Calculated minimum direct gaps are given here for 9 crystals of space group Pmm2. The method is PBE, and the program is FLEUR. The crystal structures had been relaxed beforehand with PBEsol. Mean atomic masses come from the chemical formula alone.

```
crystal     minimum direct gap (eV)  mean atomic mass (u)
Al2In2Sb3P                     0.41                  85.0
AlTlAsP                        0.16                  84.3
GaIn3P4                        0.81                  67.3
AlInAsP                        1.10                  61.9
Al4SbAs3                       0.88                  56.8
Al4SbAs2P                      0.96                  51.3
AlGaAsP                        1.43                  50.7
BaTiSO2                        1.56                  49.9
YAl2InN4                       1.30                  39.2
```

- In most pairs of crystals, the one with the higher mean atomic mass has the smaller minimum direct gap.
- Compare Al2In2Sb3P with AlTlAsP. The mean atomic mass of Al2In2Sb3P is higher: 85.0 u against 84.3 u. The minimum direct gap of Al2In2Sb3P is larger: 0.41 eV against 0.16 eV.
- In the series AlGaAsP 1.43 eV, AlInAsP 1.10 eV, AlTlAsP 0.16 eV, one element moves down a group. The minimum direct gap drops with every step.
- Split the table by whether the crystals contain phosphorus. The 6 that do have a mean minimum direct gap of 0.81 eV. The others have a mean of 1.25 eV.